**Computed minimum optical phonon frequency, volume per atom and density for a set of crystals that contain tantalum**

Here we compare 9 crystals that contain tantalum in terms of their minimum optical phonon frequency, volume per atom and density. The values were computed with SevenNet-l3i5, using SevenNet 0.13.0. The mean atomic mass column needs no calculation, since it is fixed by the formula of each crystal.

\begin{tabular}{lrrrrr}
\hline
crystal & structure & min. optical phonon at Γ (cm⁻¹) & volume per atom (Å³) & density (g/cm³) & mean atomic mass (u) \\
\hline
Li5TaO5 & C2/m & 115 & 10.05 & 4.44 & 26.88 \\
Ta5VN6 & P-62m & 109 & 11.33 & 12.70 & 86.64 \\
TaNbW5Mo & R3m & 89 & 16.52 & 16.19 & 161.13 \\
HfTa3NbC5 & I4mm & 76 & 11.55 & 12.57 & 87.43 \\
Na2TaNbO6 & Pm & 41 & 12.86 & 5.37 & 41.58 \\
Na6TaNbO16 & C2 & -44 & 13.53 & 3.41 & 27.82 \\
KTaO3 & cubic perovskite & -60 & 13.12 & 6.79 & 53.61 \\
Ta2S5 & Cmmm & -115 & 25.14 & 4.93 & 74.60 \\
Rb3Ta2NbO9 & P-3m1 & -190 & 13.59 & 6.97 & 57.01 \\
\hline
\end{tabular}

The volume per atom and the minimum optical phonon frequency broadly run against each other: where the volume per atom is larger, the minimum optical phonon frequency is usually lower. The tendency breaks down for TaNbW5Mo and KTaO3: TaNbW5Mo has the larger volume per atom of the two (16.52 Å³ against 13.12 Å³), yet its minimum optical phonon frequency (89 cm⁻¹) is higher than that of KTaO3 (−60 cm⁻¹). Na6TaNbO16 and Rb3Ta2NbO9 have almost equal volume per atom, 13.53 Å³ and 13.59 Å³, yet their minimum optical phonon frequency is quite different: −44 cm⁻¹ for the first and −190 cm⁻¹ for the second. The minimum optical phonon frequency is highest for Li5TaO5 (115 cm⁻¹) and lowest for Rb3Ta2NbO9 (−190 cm⁻¹). By convention, imaginary phonon frequencies are reported as negative numbers, as in the table here. Any such entry means that the structure is not stable in the given form. Whether every crystal listed here can be made is not something these calculations can answer, and some are known only on paper.